**Computed mean nearest-neighbour distance and surface energy of films that contain zinc**

Scope: 12 films that contain zinc. Quantities: mean nearest-neighbour distance and surface energy. All were calculated with PET-MAD-S 1.6 in UPET.

| crystal | crystal structure | film | mean nearest-neighbour distance (Å) | surface energy (J/m²) |
|---|---|---|---|---|
| MgZn3O4(11-20) | P3m1 | 8.1 Å | 1.92 | 1.3 |
| MgZnO2(11-20) | P3m1 | 8.2 Å | 1.92 | 1.4 |
| ZnO(110) | rock salt | 7.5 Å | 2.05 | 1.8 |
| ZnCuS2(11-20) | P3m1 | 5.6 Å | 2.22 | 0.6 |
| ZnS(10-10) | wurtzite | 6.6 Å | 2.25 | 0.5 |
| Zn5Se2S3(11-20) | R3m | 3.8 Å | 2.28 | 0.4 |
| Zn3SeS2(11-20) | P3m1 | 7.7 Å | 2.30 | 0.5 |
| Zn5Te3Se2(11-20) | R3m | 4.3 Å | 2.48 | 0.3 |
| ZnHgTeSe(11-20) | R3m | 8.6 Å | 2.52 | 0.3 |
| ZnPd(101) | P4/mmm | 13.3 Å | 2.60 | 1.2 |
| HgZnTe2(11-20) | R3m | 4.5 Å | 2.63 | 0.2 |
| MgZnHgTe3(11-20) | P3m1 | 4.5 Å | 2.66 | 0.2 |

The trend is negative. Crystals whose mean nearest-neighbour distance is larger usually show a lower surface energy. An exception: ZnPd(101) has a larger mean nearest-neighbour distance than Zn5Se2S3(11-20) (2.60 Å, 2.28 Å), but a higher surface energy (1.2 J/m², 0.4 J/m²).